Here we look at 14 crystals of space group P3m1. Their density and mean nearest-neighbour distance were calculated with RPBE in the unnamed code and are given in the table. Note for the mean atomic mass: it comes from the formula alone, not from the calculations.

```
crystal     mean atomic mass (u)  density (g/cm³)  mean nearest-neighbour distance (Å)
CdHg2Te3                   149.4            6.465                                 2.92
CdHg2Se3                   125.1            6.548                                 2.74
GaIn2Sb2As                 103.0            5.152                                 2.73
CdHg2S3                    101.6            6.085                                 2.62
Cd4SeS3                     78.1            4.624                                 2.61
Ni2AgIr3                   133.7           15.496                                 2.61
Ni2CuIr3                   126.3           15.560                                 2.61
Ni2Ir3Ru                   132.5           16.163                                 2.60
FeNi2Ir3                   125.0           15.858                                 2.55
GaAlAs2                     61.6            4.224                                 2.50
GaAlP2                      39.7            3.082                                 2.40
Zn4SeS3                     54.6            4.158                                 2.40
CoCuSbP                     68.8            6.936                                 2.39
NbV2BC2                     38.3            6.211                                 2.14
```

The mean nearest-neighbour distance and the mean atomic mass mostly rise together here. Not every pair fits. GaIn2Sb2As has a mean nearest-neighbour distance of 2.73 Å and Ni2Ir3Ru one of 2.60 Å, so the mean nearest-neighbour distance of GaIn2Sb2As is larger, but the mean atomic mass of GaIn2Sb2As is lower: 103.0 u, compared with 132.5 u for Ni2Ir3Ru. We find a further case in CdHg2Se3 and Ni2AgIr3. With 2.74 Å, the mean nearest-neighbour distance of CdHg2Se3 is larger than the 2.61 Å of Ni2AgIr3, yet the mean atomic mass of CdHg2Se3, 125.1 u, is lower than that of Ni2AgIr3, 133.7 u. The largest mean nearest-neighbour distance belongs to CdHg2Te3 (2.92 Å). The smallest mean nearest-neighbour distance belongs to NbV2BC2 (2.14 Å). The series CdHg2S3 2.62 Å, CdHg2Se3 2.74 Å, CdHg2Te3 2.92 Å swaps one element for the next one down its group, and each step raises the mean nearest-neighbour distance. Since RPBE usually overestimates volumes a little, the densities obtained from it are usually slightly lower than measured.